Calculated minimum optical phonon frequency and formation energy of crystals of space group I4mm

We calculated the minimum optical phonon frequency and formation energy for 8 crystals of space group I4mm with SevenNet-0 in SevenNet. The results are given in the table.

```
crystal   min. optical phonon at Γ (cm⁻¹)  formation energy (eV/atom)
TaSbO5                            -127.46                     -1.9713
YScAlN3                           -240.14                     -1.4337
ScAlGaN3                           -95.65                     -1.0430
SnPbSeO2                           -68.52                     -0.9151
LaAl3Au                             61.80                     -0.6716
LaAl3Cu                             83.73                     -0.5038
LaAl3Ag                             72.25                     -0.4408
KYZn6P5                            -52.26                     -0.3942
```

As a rule, though not without exceptions, the crystals with the higher formation energy were also those with the higher minimum optical phonon frequency. For KYZn6P5 compared with LaAl3Cu, the tendency was reversed. The formation energy was -0.3942 eV/atom against -0.5038 eV/atom, while the minimum optical phonon frequency was -52.26 cm⁻¹ against 83.73 cm⁻¹, so KYZn6P5 had the higher formation energy and still the lower minimum optical phonon frequency. For the 3 entries that contain lanthanum, the mean formation energy came to -0.5387 eV/atom, whereas the other entries gave -1.1515 eV/atom. We read each negative entry in the phonon table as an imaginary frequency. Such a frequency meant that the structure, as it was built, was not stable.